Table of mean nearest-neighbour distance and lattice parameter c: crystals of space group P4/nmm that contain copper

The table gives mean nearest-neighbour distance and lattice parameter c for 6 crystals of space group P4/nmm that contain copper, calculated with AM05 in SIESTA.

| crystal | mean nearest-neighbour distance (Å) | c (Å) |
|---|---|---|
| TiCu | 2.5617 | 5.878 |
| AlCu2 | 2.4667 | 6.156 |
| ZrCu | 2.6811 | 6.386 |
| InCu2 | 2.5602 | 6.446 |
| LaCuSO | 2.3733 | 8.367 |
| LaCuSeO | 2.4329 | 8.643 |

As a rule, though not in every case, the crystals with a larger lattice parameter c have a smaller mean nearest-neighbour distance. An exception is ZrCu. Its lattice parameter c, 6.386 Å, is larger than that of TiCu, 5.878 Å, but its mean nearest-neighbour distance, 2.6811 Å, is larger than the 2.5617 Å of TiCu. Lattice parameter c ranges from 5.878 Å for TiCu to 8.643 Å for LaCuSeO.